Density of states near the Fermi level and work function of films with (001) faces

For 7 films with (001) faces, the table gives the density of states near the Fermi level and work function as calculated with PBE using CP2K. Structural relaxation preceded these calculations and used PBEsol.

| crystal | crystal structure | film | DOS within 0.2 eV of the Fermi level (states/eV per atom) | work function (eV) |
|---|---|---|---|---|
| FeB(001) | Cmcm | 8.9 Å | 0.752 | 4.921 |
| AlPt(001) | P2_13 | 7.3 Å | 0.318 | 4.595 |
| HfSi2(001) | Cmcm | 9.1 Å | 0.341 | 4.467 |
| PdGe(001) | Pnma | 9.3 Å | 0.485 | 4.248 |
| Ti2CN(001) | Pmmn | 18.1 Å | 0.327 | 3.731 |
| Zr3Hf4NbSi8(001) | – | 12 Å, Nb at the surface | 0.492 | 3.600 |
| ScS(001) | rock salt | 7.7 Å | 0.464 | 2.938 |

Across these crystals, the density of states near the Fermi level gives no clear guide to the work function. Of the crystals listed, FeB(001) has the highest density of states near the Fermi level, at 0.752 states/eV per atom, and AlPt(001) the lowest, at 0.318 states/eV per atom.